The table below lists the maximum zone-centre phonon frequency without LO shift and longitudinal speed of sound of 15 crystals of space group Pm, as calculated with PET-OMat-S in UPET.

| crystal | max. phonon at Γ, no LO shift (cm⁻¹) | longitudinal speed of sound (km/s) |
|---|---|---|
| CoCuAu2Pd2 | 225.44 | 3.896 |
| Ni2PtSi2Ge | 384.67 | 4.927 |
| Zr3VB4 | 751.71 | 7.755 |
| TiNiIr2Si4 | 428.86 | 4.283 |
| Zn6Te3Se2S | 268.68 | 3.984 |
| In2NiCu4Ag | 205.13 | 4.034 |
| NiPdPt2Ge4 | 249.82 | 4.186 |
| AlIn7Sb2N6 | 660.06 | 3.530 |
| Co2Pd2SiGe | 395.80 | 5.050 |
| CoNi2IrSi4 | 438.82 | 5.871 |
| InCuAg4Sn2 | 148.65 | 3.002 |
| Sc2Ga3InN6 | 617.39 | 6.841 |
| Ni4PdPt3Si8 | 445.04 | 5.311 |
| Hf2Nb2CN3 | 682.04 | 6.484 |
| AlGa3BiAs3 | 334.49 | 4.188 |

The lowest maximum zone-centre phonon frequency without LO shift was calculated for InCuAg4Sn2, 148.65 cm⁻¹, whereas Zr3VB4 reaches the highest maximum zone-centre phonon frequency without LO shift in the set, 751.71 cm⁻¹. The longitudinal speeds of sound roughly follow the maximum zone-centre phonon frequencies without LO shift, with the higher longitudinal speeds of sound found mostly among the crystals of higher maximum zone-centre phonon frequency without LO shift. Compare AlIn7Sb2N6 and Ni2PtSi2Ge: the maximum zone-centre phonon frequency without LO shift is higher for AlIn7Sb2N6 (660.06 cm⁻¹ against 384.67 cm⁻¹), whereas the longitudinal speed of sound of AlIn7Sb2N6 is lower (3.530 km/s against 4.927 km/s). This does not follow the tendency.